## Debye temperature, elastic constant C11 and bulk modulus for a set of crystals of space group P-3m1

The data set covers 9 crystals of space group P-3m1. For each of them the table gives the Debye temperature, elastic constant C11 and bulk modulus, calculated with PET-OMat-S in UPET 0.3.1.

```json
[
  {"crystal": "ZrSi2N3", "elastic Debye temperature (K)": 777.87, "C11 (GPa)": 440.6, "bulk modulus (GPa)": 221.94},
  {"crystal": "NbAlWC", "elastic Debye temperature (K)": 452.73, "C11 (GPa)": 304.0, "bulk modulus (GPa)": 181.52},
  {"crystal": "Co6Ag", "elastic Debye temperature (K)": 397.44, "C11 (GPa)": 289.0, "bulk modulus (GPa)": 166.35},
  {"crystal": "Sr3SeS2", "elastic Debye temperature (K)": 298.67, "C11 (GPa)": 82.2, "bulk modulus (GPa)": 44.76},
  {"crystal": "CoPt2Si6", "elastic Debye temperature (K)": 285.46, "C11 (GPa)": 203.4, "bulk modulus (GPa)": 150.26},
  {"crystal": "ZnNiGe2", "elastic Debye temperature (K)": 282.32, "C11 (GPa)": 127.7, "bulk modulus (GPa)": 87.40},
  {"crystal": "CoCuSn2", "elastic Debye temperature (K)": 262.76, "C11 (GPa)": 135.0, "bulk modulus (GPa)": 95.79},
  {"crystal": "MnZnS2", "elastic Debye temperature (K)": 241.49, "C11 (GPa)": 119.2, "bulk modulus (GPa)": 77.54},
  {"crystal": "BaMg2Bi2", "elastic Debye temperature (K)": 182.97, "C11 (GPa)": 58.1, "bulk modulus (GPa)": 32.17}
]
```

The bulk modulus ranges from 32.17 GPa for BaMg2Bi2 up to 221.94 GPa for ZrSi2N3. If I rank the crystals by elastic constant C11 and then by bulk modulus, I get the same ranking both times.